**Distance to the site's neighbours and change in volume per atom of point defects in crystals that contain ruthenium**

The table lists the distance to the site's neighbours and change in volume per atom of 14 point defects in crystals that contain ruthenium, calculated with PET-OMat-S in UPET 0.3.1.

```json
[
  {"crystal": "LaCeRu4", "crystal structure": "F-43m", "defect": "Ba-doped, cell of 24 atoms", "mean distance to neighbours (Å)": 3.309, "change in volume (%)": 2.18},
  {"crystal": "Li2RuSb2", "crystal structure": "Cmcm", "defect": "12.5% Sn", "mean distance to neighbours (Å)": 3.076, "change in volume (%)": 0.07},
  {"crystal": "InRu", "crystal structure": "CsCl type", "defect": "Hf-doped, cell of 32 atoms", "mean distance to neighbours (Å)": 2.801, "change in volume (%)": -0.08},
  {"crystal": "Cu2Ru3Mo", "crystal structure": "P-6m2", "defect": "16.7% Au", "mean distance to neighbours (Å)": 2.797, "change in volume (%)": 2.43},
  {"crystal": "Ti2Al2RhIrRu2", "crystal structure": "I4mm", "defect": "Co-doped, cell of 32 atoms", "mean distance to neighbours (Å)": 2.797, "change in volume (%)": -0.74},
  {"crystal": "RuMo", "crystal structure": "WC type", "defect": "W-doped, cell of 36 atoms", "mean distance to neighbours (Å)": 2.756, "change in volume (%)": 0.14},
  {"crystal": "Ti4NiRu5", "crystal structure": "P4/mmm", "defect": "5% Fe", "mean distance to neighbours (Å)": 2.755, "change in volume (%)": -0.29},
  {"crystal": "Al2Ru", "crystal structure": "Fddd", "defect": "Cd-doped, cell of 24 atoms", "mean distance to neighbours (Å)": 2.739, "change in volume (%)": 1.85},
  {"crystal": "Hf3Ru3As2P", "crystal structure": "P-6", "defect": "Sb-doped, cell of 27 atoms", "mean distance to neighbours (Å)": 2.733, "change in volume (%)": 1.84},
  {"crystal": "AlRu", "crystal structure": "CsCl type", "defect": "6.25% As", "mean distance to neighbours (Å)": 2.728, "change in volume (%)": 0.87},
  {"crystal": "NiRuSi2", "crystal structure": "P2_1", "defect": "25% Ir", "mean distance to neighbours (Å)": 2.668, "change in volume (%)": 0.47},
  {"crystal": "RuSi", "crystal structure": "CsCl type", "defect": "6.25% Pd", "mean distance to neighbours (Å)": 2.598, "change in volume (%)": 0.90},
  {"crystal": "RuP4", "crystal structure": "P-1", "defect": "Co-doped, cell of 30 atoms", "mean distance to neighbours (Å)": 2.322, "change in volume (%)": -1.15},
  {"crystal": "Ru2B3", "crystal structure": "P6_3/mmc", "defect": "16.7% Ga", "mean distance to neighbours (Å)": 2.260, "change in volume (%)": 10.19}
]
```

The largest distance to the site's neighbours in the table is found for Ba-doped LaCeRu4, with 3.309 Å. The smallest distance to the site's neighbours is that of Ru2B3 with 16.7% Ga, with 2.260 Å. The distance to the site's neighbours and the change in volume per atom show no systematic relation here.